## Formation energy, elastic constant C12 and lattice parameter a for crystals of space group P-4m2 that contain antimony

This table holds calculated formation energy, elastic constant C12 and lattice parameter a for 9 crystals of space group P-4m2 that contain antimony. The method is PBEsol, and the program is the unnamed code.

| crystal | formation energy (eV/atom) | C12 (GPa) | a (Å) |
|---|---|---|---|
| Zr2GaSb3 | −0.654 | 65.8 | 3.8934 |
| Zr2AlSb3 | −0.636 | 68.8 | 3.9052 |
| Hf2AgSb3 | −0.384 | 97.2 | 3.9516 |
| ZrTiCo2Sb2 | −0.751 | 113.1 | 4.1903 |
| AlGa3Sb4 | −0.116 | 20.5 | 4.3362 |
| GaIn3Sb2As2 | −0.117 | 31.2 | 4.3843 |
| AlGaIn2Sb4 | −0.077 | 22.8 | 4.4822 |
| In2Cu2SnSb | 0.004 | 75.4 | 4.5055 |
| In2Ag2SnSb | 0.001 | 68.2 | 4.7075 |

The formation energy is highest for In2Cu2SnSb, at 0.004 eV/atom, and lowest for ZrTiCo2Sb2, at −0.751 eV/atom. By and large, the crystals with the higher formation energy are also those with the larger lattice parameter a. Compare Zr2AlSb3 with ZrTiCo2Sb2. With −0.636 eV/atom, Zr2AlSb3 has the higher formation energy (against −0.751 eV/atom), yet its lattice parameter a of 3.9052 Å is smaller than the 4.1903 Å of ZrTiCo2Sb2. Averaged over the 3 crystals that contain zirconium, the formation energy is −0.680 eV/atom. Over the remaining crystals it is −0.115 eV/atom.

Not all of these crystals are necessarily makeable, which these calculations cannot show. Some exist only on paper.